Consider the following 10 crystals that contain silver. Their effective electron masses were calculated using VASP at the TPSS level, and the results are given in the table. The mean atomic mass listed here is fixed by the formula and is not part of the computed data.

```
crystal              electron mass (mₑ)  mean atomic mass (u)
Ag2GePbTe4 (Ama2)                  0.38                   126
AgAu3O2 (R-3m)                     0.80                   122
CsAgO (I4/mmm)                     0.45                    86
CsRbAgBiCl6 (F-43m)                0.38                    75
Rb2AgBiCl6 (Fm-3m)                 0.38                    70
RbAgO (I4/mmm)                     0.55                    70
CsRbAgSbCl6 (F-43m)                0.36                    66
Mg2AlAgSe4 (I-42m)                 0.18                    62
CsRbAgAsCl6 (F-43m)                0.35                    61
Rb2AgSbCl6 (Fm-3m)                 0.36                    61
```

The mean atomic mass and the effective electron mass broadly rise together: the crystals with a higher mean atomic mass are, for the most part, those with a larger effective electron mass. Compare Ag2GePbTe4 with RbAgO. The mean atomic mass of Ag2GePbTe4 is higher (126 u against 70 u), while its effective electron mass is smaller (0.38 mₑ against 0.55 mₑ). Averaged over the 3 crystals that contain oxygen, the effective electron mass comes to 0.60 mₑ, compared with 0.34 mₑ for the rest.